## Films that contain antimony compared by electron affinity and band gap

Here we compare 8 films that contain antimony. For each one the table gives the electron affinity and band gap. The values come from PBEsol calculations in Quantum ESPRESSO.

```
crystal             crystal structure                    film  electron affinity (eV)  band gap (eV)
KSbO2(001)                       C2/c                   6.9 Å                     2.6           1.89
Ga4SbAs3(010)                      Cm                   6.1 Å                     4.5           0.65
Sb3N5(001)                       Cmcm                  15.6 Å                     5.5           0.25
Al2In3Sb4As(11-20)                R3m                   8.9 Å                     4.0           0.78
Ga5Sb3AsN(100)                      –   8 Å, N at the surface                     4.0           0.73
In2B2SbP3(11-20)                    –  7 Å, Sb at the surface                     4.3           0.46
Al2BSbAs2(100)                   Imm2                   7.8 Å                     4.6           0.68
LiSbBr2F2(100)                 Pmn2_1                   7.8 Å                     3.6           3.11
```

As a rule, a larger electron affinity comes with a smaller band gap. The rule is a tendency, not a law. An exception is Al2BSbAs2(100) against In2B2SbP3(11-20): Al2BSbAs2(100) has the larger electron affinity of the two (4.6 eV against 4.3 eV), yet its band gap of 0.68 eV is larger than that of In2B2SbP3(11-20) (0.46 eV). Sb3N5(001) shows the smallest band gap, 0.25 eV. LiSbBr2F2(100) shows the largest, 3.11 eV.